## Calculated extinction coefficient at 589 nm and reflectance at 589 nm of crystals of space group R3m

Listed: extinction coefficient at 589 nm and reflectance at 589 nm of 9 crystals of space group R3m, computed with r2SCAN in VASP 6.6.1.

```
crystal	extinction coefficient at 589 nm	reflectance at 589 nm (%)
CuSiAsS	0.498	32
CuSiSbS	0.782	36
CuSiBiS	1.175	39
GaInCuO4	0.144	10
AlCuSe2	0.453	25
AlCuTe2	0.469	29
AlCuS2	0.137	24
ZrHf2N2	2.748	49
Ge3PbTe4	2.670	54
```

A tendency is seen: as the reflectance at 589 nm rises, the extinction coefficient at 589 nm mostly rises with it. Against this trend, the extinction coefficient at 589 nm of AlCuS2 (0.137) is lower than that of GaInCuO4 (0.144), even though the reflectance at 589 nm of AlCuS2 (24 %) is higher than that of GaInCuO4 (10 %).

Down one group of the periodic table, with all else fixed, the reflectance at 589 nm increases steadily: CuSiAsS 32 %, CuSiSbS 36 %, CuSiBiS 39 %. The highest reflectance at 589 nm is found for Ge3PbTe4 (54 %), the lowest for GaInCuO4 (10 %).